Record of maximum atomic spin moment and work function for films that contain cobalt

Below: maximum atomic spin moment and work function for 6 films that contain cobalt, as calculated with optB88-vdW in VASP. The calculations started from structures already relaxed with PBEsol.

```
crystal         crystal structure                     film  max. spin moment of an atom (μB)  work function (eV)
MnBe2Co(110)              Heusler                    3.7 Å                             3.165                 4.8
Co5Mo4Si6(110)                  –   9 Å, Mo at the surface                             0.159                 5.3
Co2Cu5(0001)                    –  14 Å, Co at the surface                             1.676                 5.5
Fe3Co5Ru2(010)                  –  10 Å, Ru at the surface                             2.521                 5.3
TiCo(110)               CsCl type                   12.5 Å                             0.640                 4.5
FeCo(010)                       –  10 Å, Fe at the surface                             2.742                 5.2
```

Of the crystals in the table, MnBe2Co(110) had the largest maximum atomic spin moment (3.165 μB) and Co5Mo4Si6(110) the smallest maximum atomic spin moment (0.159 μB). Comparing the maximum atomic spin moment with the work function gave no clear pattern for this set.